**Sulfur-doped crystals: calculated gap between filled and empty levels, substitution energy and distance to the site's neighbours**

The table lists the gap between filled and empty levels, substitution energy and distance to the site's neighbours of 7 sulfur-doped crystals, calculated with HSE06 in the unnamed plane-wave code.

```
crystal    crystal structure                     defect  gap between filled and empty levels (eV)  substitution energy (eV)  mean distance to neighbours (Å)
Ca2SiO4               I4/mmm  S-doped, cell of 35 atoms                                     5.318                      6.34                             2.17
Li7TaO6                   R3  S-doped, cell of 56 atoms                                     5.118                      3.21                             2.29
Ti4Bi2O11               C2/m  S-doped, cell of 34 atoms                                     3.506                      4.05                             2.35
Sr3Ti2O7              I4/mmm  S-doped, cell of 48 atoms                                     2.892                      4.06                             2.33
Cu3PSe4               Pmn2_1  S-doped, cell of 32 atoms                                     1.354                     -0.16                             2.28
SiB3                    Imma  S-doped, cell of 32 atoms                                     1.268                     -0.32                             1.91
Ba3SnO                 Pm-3m  S-doped, cell of 40 atoms                                     0.000                      1.80                             2.96
```

With 5.318 eV, S-doped Ca2SiO4 shows the largest gap between filled and empty levels of the crystals listed, whereas S-doped Ba3SnO shows the smallest gap between filled and empty levels, 0.000 eV. A higher substitution energy generally goes with a larger gap between filled and empty levels in this set. The tendency does not hold for S-doped Sr3Ti2O7 relative to S-doped Li7TaO6: with 4.06 eV against 3.21 eV, S-doped Sr3Ti2O7 has the higher substitution energy, but its gap between filled and empty levels of 2.892 eV is smaller than that of S-doped Li7TaO6, 5.118 eV.

The defects are neutral, and their energies refer to atoms exchanged with the pure elements.